## Calculated effective hole mass, effective electron mass and density for crystals of four elements

Here you find calculated effective hole mass, effective electron mass and density for 9 crystals of four elements. The method is r2SCAN, and the program is VASP 6.6.1.

| crystal | structure | hole mass (mₑ) | electron mass (mₑ) | density (g/cm³) |
|---|---|---|---|---|
| MgIn2SnAs4 | Aem2 | 0.10 | 0.04 | 4.98 |
| ZnCd2HgSe4 | P3m1 | 0.18 | 0.06 | 6.09 |
| Ag6AsPS8 | Pm | 0.93 | 0.24 | 4.77 |
| GaB2Sb2As | Imm2 | 0.16 | 0.31 | 5.79 |
| CsRbIn2Cl6 | F-43m | 0.73 | 0.33 | 3.33 |
| Zn4SiSn3P8 | C2 | 0.23 | 0.37 | 4.29 |
| Na2MgSiO4 | C222_1 | 3.21 | 0.46 | 2.65 |
| Zn2P3C2N | Cc | 0.84 | 0.86 | 2.66 |
| LuScAl2S6 | P2_1/c | 0.69 | 1.34 | 3.86 |

Na2MgSiO4 has the lowest density of all entries. ZnCd2HgSe4 has the highest density. Compare the density and effective hole mass columns. Mostly, where the density is higher, the effective hole mass is smaller. Compare ZnCd2HgSe4 (density 6.09 g/cm³, effective hole mass 0.18 mₑ) with MgIn2SnAs4 (density 4.98 g/cm³, effective hole mass 0.10 mₑ). ZnCd2HgSe4 has the higher density, yet the larger effective hole mass.

Some of these crystals are known only on paper. These calculations do not tell us which ones can be made.